### Point defects in crystals that contain calcium: maximum shift of a host atom and defect formation energy

I ran PBEsol calculations in VASP on 20 point defects in crystals that contain calcium, and the table below collects their maximum shift of a host atom and defect formation energy.

\begin{tabular}{lrrrr}
\hline
crystal & crystal structure & defect & max. shift of a host atom (Å) & defect formation energy (eV) \\
\hline
Ca3SnO & Pm-3m & Sn vacancy, cell of 34 atoms & 0.065 & 4.18 \\
CaHfAg2Sn4 & P4/mmm & Ag vacancy (next to 4 Ca and 8 Sn), cell of 31 atoms & 0.086 & 0.30 \\
SrCaF4 & R-3m & F interstitial, cell of 25 atoms & 0.137 & 0.76 \\
Ca4Sb2O & I4/mmm & O vacancy, cell of 34 atoms & 0.140 & 6.35 \\
Ca2Y2As2C & P-6m2 & H interstitial, cell of 29 atoms & 0.164 & -0.75 \\
CaAl2 & cubic Laves & O interstitial, cell of 25 atoms & 0.168 & -3.89 \\
CaZn2Sb2 & P-3m1 & Zn vacancy, cell of 29 atoms & 0.172 & 0.91 \\
CaMgO4 & P2\_1/c & Ca-on-Mg antisite, cell of 24 atoms & 0.173 & -0.34 \\
CaTi2PbO6 & Pmm2 & O vacancy (site 4 of 4), cell of 29 atoms & 0.188 & 4.94 \\
K3Ca2SbO6 & Fddd & K vacancy (site 2 of 2), cell of 23 atoms & 0.194 & 3.13 \\
CaNi2P2 & I4/mmm & Ca-on-Ni antisite, cell of 25 atoms & 0.254 & 2.61 \\
BaCaW2O8 & I-4 & O vacancy (site 1 of 2), cell of 23 atoms & 0.257 & 5.49 \\
CaMg14Mn & Amm2 & C interstitial, cell of 33 atoms & 0.290 & 0.51 \\
CaHfAs2 & R-3m & O interstitial, −0.5\% biaxial strain in the (0001) plane, cell of 29 atoms & 0.340 & -2.04 \\
CaPdPb & P-62m & Ca-on-Pd antisite (next to 6 Ca and 3 Pb), cell of 27 atoms & 0.460 & 1.79 \\
Rb2Ca2SbAs & P4mm & Ca vacancy, +1.5\% biaxial strain in the (001) plane, cell of 23 atoms & 0.579 & 3.89 \\
CaHfO2F2 & R3m & F vacancy (7-fold site), cell of 23 atoms & 0.603 & 6.48 \\
CaMg5Te6 & Cm & Mg vacancy (site 3 of 5), cell of 23 atoms & 0.974 & 3.17 \\
CaTeO4 & I4\_1/a & Ca interstitial, cell of 25 atoms & 1.373 & -2.68 \\
CaLiSb & P4/nmm & Ca interstitial, +1\% biaxial strain in the (001) plane, cell of 25 atoms & 3.230 & 2.63 \\
\hline
\end{tabular}

Sorting by maximum shift of a host atom does not bring the defect formation energy into any recognisable order. Of all entries, the Ca interstitial in CaLiSb shows the largest maximum shift of a host atom, 3.230 Å. At the other end is the Sn vacancy in Ca3SnO, with 0.065 Å.